Below you will find 6 films that contain arsenic. Their maximum atomic spin moment and density of states near the Fermi level were calculated with LDA, and VASP was the program used. The structures used here were relaxed beforehand with a different method, PBEsol.

| crystal | crystal structure | film | max. spin moment of an atom (μB) | DOS within 0.2 eV of the Fermi level (states/eV per atom) |
|---|---|---|---|---|
| ThCo2As2(100) | P4/nmm | 8.3 Å | 0.3 | 0.824 |
| V3AsP2(10-10) | – | 8 Å, As at the surface | 0.0 | 1.023 |
| Ti2Cr2Sb3As(10-10) | – | 14 Å, As at the surface | 2.7 | 0.661 |
| CaCo2As2(101) | I4/mmm | 3.7 Å | 0.0 | 0.792 |
| LaMnAs(100) | P4/nmm | 10.0 Å | 2.2 | 0.994 |
| KMnCoAs2(100) | I-4m2 | 7.6 Å | 3.0 | 0.472 |

One trend stands out: when the density of states near the Fermi level is higher, the maximum atomic spin moment is in most cases smaller. Looking closely, LaMnAs(100) and CaCo2As2(101) do not fit the pattern. The density of states near the Fermi level is 0.994 states/eV per atom for LaMnAs(100) and 0.792 states/eV per atom for CaCo2As2(101), while the maximum atomic spin moment is 2.2 μB for LaMnAs(100) and 0.0 μB for CaCo2As2(101), so the maximum atomic spin moment of LaMnAs(100) is larger.